**Calculated substitution energy and gap between filled and empty levels for selenium-doped crystals**

The following table covers 14 selenium-doped crystals and gives their substitution energy and gap between filled and empty levels as calculated with r2SCAN+rVV10 in the unnamed plane-wave code.

| crystal | crystal structure | defect | substitution energy (eV) | gap between filled and empty levels (eV) |
|---|---|---|---|---|
| SrBi2O4 | C2/m | Se-doped, cell of 28 atoms | 2.249 | 2.78 |
| ScVO4 | I4_1/amd | Se-doped, cell of 36 atoms | 5.057 | 1.99 |
| Ge3N4 | P6_3/m | Se-doped, cell of 42 atoms | 5.614 | 1.62 |
| SiS2 | CdI2 type | Se-doped, cell of 54 atoms | 0.595 | 1.57 |
| SrTiO3 | I4/mcm | Se-doped, cell of 40 atoms | 9.596 | 1.15 |
| WS2 | P6_3/mmc | Se-doped, cell of 24 atoms | 0.586 | 1.11 |
| Y2C3N6 | C2/m | Se-doped, cell of 33 atoms | 4.026 | 1.06 |
| LiCl | Immm | Se-doped, +1.5% biaxial strain in the (110) plane, cell of 54 atoms | 3.652 | 0.71 |
| Y3BiO3 | C2/m | Se-doped, cell of 28 atoms | 3.614 | 0.43 |
| InAs | zinc blende | Se-doped, cell of 32 atoms | 3.219 | 0.00 |
| WMo3Te4S4 | P3m1 | Se-doped, cell of 48 atoms | 0.302 | 0.00 |
| SiC | P6_3mc | Se-doped, cell of 48 atoms | 6.366 | 0.00 |
| PbO2 | Pa-3 | Se-doped, cell of 24 atoms | 3.237 | 0.00 |
| Sb2S3 | Pnma | Se-doped, cell of 40 atoms | 2.231 | 0.00 |

The substitution energy gives no useful indication of the gap between filled and empty levels here.

Each defect is neutral, and its energy counts atoms as exchanged with the pure elements.